# A comparison of band gap, lattice parameter a and density among crystals of space group P-43m that contain sulfur

Here we give the band gap, lattice parameter a and density for 12 crystals of space group P-43m that contain sulfur. These are calculated values, obtained with PBE in GPAW. The mean atomic mass column needs no calculation, since it is fixed by the formula of each crystal.

```
crystal     band gap (eV)  mean atomic mass (u)  a (Å)  density (g/cm³)
Zn3CdS4             1.676                    55   5.56            4.218
Cs4SnS4             2.168                    87   7.12            3.579
TaCu3S4             1.906                    62   5.57            4.812
Zn4Se3S             1.332                    66   5.65            4.872
Rb3NaLi4S4          2.267                    36   6.89            2.208
Li3SbS4             2.597                    34   6.18            1.902
Rb4SnS4             1.922                    65   6.83            3.074
MgZn3S4             2.265                    44   5.51            3.469
K4SnS4              1.805                    45   6.57            2.366
K3NaLi4S4           2.739                    25   6.67            1.659
ZnCd3S4             1.191                    66   5.80            4.529
Zn4TeS3             1.235                    61   5.63            4.515
```

The largest band gap in the table, 2.739 eV, is found for K3NaLi4S4. At the other end, ZnCd3S4 has the smallest band gap, 1.191 eV. In this set, a higher density generally comes with a smaller band gap, although the relation is not strict. Cs4SnS4 goes against the trend when set beside K4SnS4. Its density is higher, 3.579 g/cm³ against 2.366 g/cm³, while its band gap is larger, 2.168 eV against 1.805 eV. The 3 crystals that contain lithium have a mean band gap of 2.534 eV, compared with 1.722 eV for the rest.